### Table of calculated band gaps: crystals of four elements

Using VASP with TPSS, we calculated the band gaps of 12 crystals of four elements. The table summarizes the values. All calculations used structures that had been relaxed beforehand with HSE06. The mean atomic mass column follows from the chemical formula and does not depend on the calculations.

| crystal | mean atomic mass (u) | band gap (eV) |
|---|---|---|
| ZrHf2TiO8 (C2/m) | 52.0 | 2.686 |
| Mg2AlAgS4 (I-42m) | 39.0 | 2.554 |
| Ba2HfTiO6 (P4/mmm) | 59.7 | 1.932 |
| AlGaCu2O4 (P2/c) | 36.0 | 1.484 |
| AlGaCu2O4 (P2/m) | 36.0 | 1.481 |
| HfCdCu2S4 (I-42m) | 68.3 | 1.241 |
| AlBPN (P3m1) | 20.7 | 1.239 |
| Al3AgP2Te2 (P-4m2) | 63.2 | 0.632 |
| BaSrPb2O6 (Imm2) | 73.5 | 0.488 |
| Pb8Te3SeS4 (Pm) | 140.5 | 0.435 |
| Pb4TeSeS2 (P2/m) | 137.4 | 0.255 |
| ZnHg2PbSe4 (R3m) | 123.7 | 0.250 |

Of the crystals in the table, ZrHf2TiO8 has the largest band gap, at 2.686 eV, and ZnHg2PbSe4 has the smallest, at 0.250 eV. The mean atomic mass and the band gap mostly move in opposite directions. A crystal with a higher mean atomic mass usually has a smaller band gap. Comparing ZrHf2TiO8 with AlBPN shows an exception. The mean atomic mass of ZrHf2TiO8 is higher (52.0 u against 20.7 u), while its band gap is larger (2.686 eV against 1.239 eV).